VASP calculations at the PBEsol level provide the Poisson's ratio, minimum direct gap and Debye temperature listed here for 7 crystals that contain niobium.

\begin{tabular}{lrrrr}
\hline
crystal & structure & Poisson's ratio & minimum direct gap (eV) & elastic Debye temperature (K) \\
\hline
Li3NbTe3S & R3m & 0.2941 & 1.99 & 121 \\
NbAu3Te3Se & R3m & 0.2655 & 1.24 & 162 \\
NbCu3Te2S2 & Cmm2 & 0.2418 & 1.43 & 255 \\
NbCu3Se3S & R3m & 0.2422 & 1.84 & 261 \\
YScTaNbO8 & P2 & 0.3484 & 3.90 & 362 \\
Lu2NbAlO7 & Cm & 0.3388 & 4.13 & 376 \\
LaNbSi2O8 & I-4m2 & 0.3373 & 2.46 & 547 \\
\hline
\end{tabular}

The largest minimum direct gap in the table belongs to Lu2NbAlO7 (4.13 eV), the smallest to NbAu3Te3Se (1.24 eV). Poisson's ratio and minimum direct gap tend to rise together here: a larger minimum direct gap mostly comes with a higher Poisson's ratio. One exception is NbCu3Te2S2: its minimum direct gap is larger than that of NbAu3Te3Se (1.43 eV against 1.24 eV), yet its Poisson's ratio is lower (0.2418 against 0.2655). The 3 crystals that contain oxygen have a mean minimum direct gap of 3.50 eV, the others one of 1.62 eV.